# Change in volume per atom and distance to the site's neighbours for a set of point defects in crystals that contain tin

Calculated change in volume per atom and distance to the site's neighbours are given for 14 point defects in crystals that contain tin. The calculations used PBE and were run in SIESTA.

```
crystal     crystal structure                                             defect  change in volume (%)  mean distance to neighbours (Å)
Si3Sn                   P-4m2                         Ga-doped, cell of 32 atoms                  −1.5                            2.438
TiGeSn2Se8                P-4                         In-doped, cell of 24 atoms                  −1.4                            2.650
CuAuSn2                  P3m1                                           16.7% In                  −0.5                            2.771
Zn2Sn3O8               P6_3mc                         In-doped, cell of 26 atoms                   4.4                            2.243
SiGeSn2O8                Cmmm                         Sb-doped, cell of 24 atoms                   2.0                            2.107
Si4Ge3Sn3                 R3m                                            8.33% P                   0.4                            2.559
Cu2ZnSnS4                 I-4    25% Mn, −0.8% biaxial strain in the (001) plane                   2.6                            2.363
Cu3PtSn4                 P2/m                                           8.33% Zn                   0.8                            2.768
Au5Sn                     R32                         Sb-doped, cell of 24 atoms                   0.2                            2.998
Si3Ge4Sn                 Amm2  6.25% Bi, −2.4% biaxial strain in the (010) plane                   2.3                            2.731
Mg2SiSnN4                 I-4                                            6.25% S                   4.5                            2.220
KSn2Cl5                I4/mcm                         Cs-doped, cell of 32 atoms                   2.8                            3.574
Ni3Sn2S2                 R-3m                                            12.5% P                  −0.6                            2.209
SnSeS                      C2                         As-doped, cell of 24 atoms                   0.3                            2.744
```

Within this set, the change in volume per atom does not follow the distance to the site's neighbours in any evident way. Of the crystals listed, Cs-doped KSn2Cl5 has the largest distance to the site's neighbours, at 3.574 Å, and Sb-doped SiGeSn2O8 the smallest, at 2.107 Å. A similar distance to the site's neighbours does not imply a similar change in volume per atom: CuAuSn2 with 16.7% In and Si3Ge4Sn with 6.25% Bi have distances to the site's neighbours of 2.771 Å and 2.731 Å, but changes in volume per atom of −0.5 % and 2.3 %.